The density of states near the Fermi level, maximum atomic spin moment and degree of spin polarisation near the Fermi level of 7 crystals that contain manganese fill the table below. None of these numbers is measured. GPAW 26.7.0 computes them all with RPBE. A prior relaxation with LDA fixes the crystal structures used here.

```
crystal     structure  DOS within 0.2 eV of the Fermi level (states/eV per atom)  max. spin moment of an atom (μB)  degree of spin polarisation (%)
MnGe            P2_13                                                       0.92                              1.39                                1
MgMn2BiSb        P3m1                                                       0.94                              1.66                                5
MnZn3      Cu3Au type                                                       0.50                              2.19                                4
MnNi3      Cu3Au type                                                       1.06                              2.95                               14
LaMn2BiSb        P3m1                                                       0.58                              3.49                                7
MnPt3      Cu3Au type                                                       0.80                              3.61                               30
MnPd3      Cu3Au type                                                       0.94                              3.74                                4
```

MnNi3 has the highest density of states near the Fermi level in the table, 1.06 states/eV per atom, while MnZn3 has the lowest, 0.50 states/eV per atom. The degree of spin polarisation near the Fermi level and the density of states near the Fermi level show no clear relation in this table. Each step down the group brings a smaller value of the density of states near the Fermi level: MnNi3 1.06 states/eV per atom, MnPd3 0.94 states/eV per atom, MnPt3 0.80 states/eV per atom.